The mean nearest-neighbour distance and work function below are computed values. We got them with PBE in CP2K 2026.2, for 19 films that contain scandium.

| crystal | crystal structure | film | mean nearest-neighbour distance (Å) | work function (eV) |
|---|---|---|---|---|
| Sc2AlN3(001) | Immm | 4.6 Å | 2.0953 | 3.16 |
| YSc2N3(10-10) | P-3m1 | 11.3 Å | 2.1495 | 3.61 |
| ScNb2N3(11-20) | – | 9 Å, Sc at the surface | 2.1555 | 2.73 |
| ScInN2(11-20) | R-3m | 4.9 Å | 2.2089 | 3.98 |
| ScN(001) | rock salt | 15.8 Å | 2.2203 | 3.61 |
| ScCu2PS2(100) | I4/mmm | 7.3 Å | 2.3446 | 5.85 |
| ScSe(001) | – | 8 Å, Sc at the surface | 2.6263 | 3.09 |
| ScMn2Se3(001) | – | 8 Å, Mn at the surface | 2.6427 | 3.69 |
| ScTaAl2(100) | Pmn2_1 | 5.7 Å | 2.7309 | 3.39 |
| ScIn2Se3(001) | – | 8 Å, In at the surface | 2.7703 | 4.34 |
| YScAs2(001) | – | 12 Å, Sc at the surface | 2.7831 | 4.44 |
| ScPb2Se3(001) | – | 8 Å, Pb at the surface | 2.8157 | 2.93 |
| MgSc6Al3Ag2(110) | – | 7 Å, Ag at the surface | 2.9127 | 3.84 |
| MgSc6Al3Cd2(110) | – | 7 Å, Cd at the surface | 2.9585 | 4.00 |
| Li3Sc2(11-20) | – | 8 Å, Sc at the surface | 2.9974 | 3.10 |
| Li5Sc2(110) | – | 11 Å, Sc at the surface | 3.0245 | 3.09 |
| LiSc(0001) | – | 10 Å, Sc at the surface | 3.0527 | 3.85 |
| Sc3Cd(0001) | P6_3/mmc | 15.6 Å | 3.1341 | 3.64 |
| LaSc2(0001) | – | 9 Å, Sc at the surface | 3.4433 | 3.13 |

The work function runs from 2.73 eV for ScNb2N3(11-20) up to 5.85 eV for ScCu2PS2(100). What about the work function and the mean nearest-neighbour distance? In this table I don't see a clear link between them. The work function of ScSe(001) is 3.09 eV. For LaSc2(0001) it's 3.13 eV. Almost the same. But the mean nearest-neighbour distance is 2.6263 Å for one and 3.4433 Å for the other.